## Calculated change in volume per atom and distance to the site's neighbours for phosphorus-doped crystals

Below are the change in volume per atom and distance to the site's neighbours of 12 phosphorus-doped crystals. Every value was computed with PET-OMat-S using UPET 0.3.1.

```
crystal     crystal structure                                                              defect  change in volume (%)  mean distance to neighbours (Å)
ZnSe                 wurtzite   P-doped, +2% biaxial strain in the (0001) plane, cell of 36 atoms                 -0.18                             2.33
Si9Ge                     I-4                                           P-doped, cell of 30 atoms                 -0.71                             2.35
ZnCr2S4                spinel                                           P-doped, cell of 28 atoms                 -0.07                             2.36
InCuSe2                 I-42d                                           P-doped, cell of 32 atoms                 -0.97                             2.38
Si7C                     Amm2                                           P-doped, cell of 32 atoms                  3.18                             2.41
HfTa3C4                  R-3m    P-doped, +3% biaxial strain in the (111) plane, cell of 32 atoms                  1.59                             2.45
Mg2SeS                  F-43m                                           P-doped, cell of 32 atoms                  0.99                             2.48
Cd6Te2SeS3               P31m                                           P-doped, cell of 36 atoms                  0.16                             2.53
Li2S                     Immm  P-doped, +3.6% biaxial strain in the (110) plane, cell of 24 atoms                 -0.34                             2.53
Si3Pb                     R3m                                           P-doped, cell of 28 atoms                 -0.04                             2.56
Ge3Sn                     R3m                                           P-doped, cell of 28 atoms                 -0.52                             2.56
BaNa2S2                 P-3m1                                           P-doped, cell of 30 atoms                  0.79                             3.03
```

The distance to the site's neighbours is largest for P-doped BaNa2S2 and smallest for P-doped ZnSe, at 3.03 Å and 2.33 Å respectively. There is no clear trend linking the change in volume per atom to the distance to the site's neighbours in this set.